### Elastic constant C33 and c-axis Drude plasma energy of crystals of two elements

We consider 12 crystals of two elements. Their elastic constant C33 and c-axis Drude plasma energy were calculated with VASP at the PBEsol level and are listed below. Unlike the other columns, the mean atomic mass is not calculated but taken from the formula.

\begin{tabular}{lrrrr}
\hline
crystal & structure & mean atomic mass (u) & C33 (GPa) & c-axis Drude plasma energy (eV) \\
\hline
Li2Ag & P6/mmm & 40.6 & 113.95 & 6.79 \\
In2Pd & P4/mmm & 112.0 & 158.86 & 7.42 \\
ScP2 & P6/mmm & 35.6 & 163.17 & 5.40 \\
PdTe & NiAs type & 117.0 & 174.11 & 6.86 \\
AlAg & NiAs type & 67.4 & 201.05 & 6.85 \\
Zr3C2 & P-3m1 & 59.5 & 237.77 & 2.42 \\
Al5Mo & R32 & 38.5 & 283.93 & 4.38 \\
Ru3Si2 & P-3m1 & 71.9 & 339.71 & 5.62 \\
LaC2 & I4/mmm & 54.3 & 378.09 & 6.59 \\
NbMo2 & I4/mmm & 94.9 & 424.29 & 6.95 \\
NbW3 & P4/mmm & 161.1 & 492.97 & 7.37 \\
RuO2 & rutile & 44.4 & 579.04 & 3.66 \\
\hline
\end{tabular}

The highest elastic constant C33 is found for RuO2 and the lowest for Li2Ag. No clear connection between the elastic constant C33 and the mean atomic mass can be seen among these crystals.